**Calculated maximum atomic spin moment and Fermi velocity of crystals with the Heusler structure**

For 14 crystals with the Heusler structure, the table gives the maximum atomic spin moment and Fermi velocity as calculated with LAK in VASP 6.6.1. The crystal structures had been relaxed beforehand with PBEsol. The mean atomic mass comes from the formula, not from the calculations.

```
crystal	mean atomic mass (u)	max. spin moment of an atom (μB)	mean Fermi velocity (×10⁵ m/s)
MnRh2Sn	94.9	3.994	7.26
TiMnRh2	77.2	3.978	4.11
LuMnRh2	108.9	3.978	4.65
MnRh2Ge	83.3	3.895	6.52
MnGaRh2	82.6	3.822	3.81
MnCo2Sb	73.6	3.626	8.71
FeRu2Sn	94.2	3.370	5.03
MnRu2Si	71.3	3.311	3.73
MnCo2Si	50.2	3.203	6.14
FeNi2Si	50.3	3.112	4.86
InFeCo2	72.1	3.070	3.87
MnW2Si	112.7	2.717	6.11
AlCo2Ru	61.5	1.742	8.77
AlCo2Mo	60.2	1.402	3.02
```

The values of Fermi velocity and mean atomic mass in the table appear unrelated. MnCo2Si and MnW2Si have nearly the same Fermi velocity, 6.14 ×10⁵ m/s and 6.11 ×10⁵ m/s, but clearly different values of mean atomic mass, 50.2 u and 112.7 u.